Below are the surface energy and mean nearest-neighbour distance for 7 films that contain arsenic. All values were calculated with MACE-MPA-0 using MACE.

```
crystal	crystal structure	film	surface energy (J/m²)	mean nearest-neighbour distance (Å)
GdCuAs2(100)	P4/nmm	5.9 Å	1.040	2.6109
PbSbAsO6(11-20)	P312	7.7 Å	0.746	1.9172
Cu2As(100)	P4/nmm	9.6 Å	0.729	2.4600
Al4SbAs2P(11-20)	R3m	8.1 Å	0.578	2.4336
FeAgAs(001)	P4/nmm	12.0 Å	0.552	2.4750
AlIn2SbAs2(11-20)	P3m1	4.3 Å	0.409	2.5631
Al2BiAs(11-20)	P3m1	4.2 Å	0.360	2.5161
```

At the top of the range of mean nearest-neighbour distance is GdCuAs2(100) with 2.6109 Å. At the bottom is PbSbAsO6(11-20) with 1.9172 Å. In this table, no clear link between the mean nearest-neighbour distance and the surface energy can be seen.